For 10 crystals that contain tungsten, the formation energy and density were calculated with PBEsol using VASP 6.6.1, and the results are collected in the table below. Of the quantities tabulated, only the mean atomic mass is obtained from the formula rather than calculated.

```
crystal   structure  mean atomic mass (u)  formation energy (eV/atom)  density (g/cm³)
WSnO5          I4mm                 54.65                       −1.76              4.9
WGeO5          I4mm                 48.07                       −1.79              4.9
CrWO6          P2_1                 41.48                       −1.87              5.3
VWO5         Pmn2_1                 44.97                       −2.26              5.9
WGeO4        I4_1md                 53.41                       −1.77              8.2
V2WMo2C5       R-3m                 53.77                       −0.14              9.3
In3W          Fm-3m                132.07                        0.88             10.6
Nb3Ga2W3        R32                121.21                       −0.09             12.7
VW3CN3         P3m1                 82.06                       −0.51             13.9
VIr4W3         Imm2                171.42                       −0.25             19.5
```

Splitting the table, the 5 entries that contain oxygen average 5.8 g/cm³ in density, compared with 13.2 g/cm³ for the others. There is a general tendency for the density to be higher where the mean atomic mass is higher, although the pattern is not strict.

An exception is WSnO5 compared with VWO5: although the mean atomic mass of WSnO5 is higher (54.65 u against 44.97 u), its density is lower (4.9 g/cm³ against 5.9 g/cm³). WSnO5 has heavier atoms than VWO5, yet each occupies 18.69 Å³ on average against 12.58 Å³. This larger volume per atom accounts for its lower density. Another exception is found in In3W and VW3CN3. Although In3W has the higher mean atomic mass, at 132.07 u compared with 82.06 u, its density is lower, being 10.6 g/cm³ against 13.9 g/cm³ for VW3CN3. Although its atoms are heavier, In3W is the less dense of the two because they take up more room, 20.62 Å³ per atom against 9.78 Å³ for VW3CN3.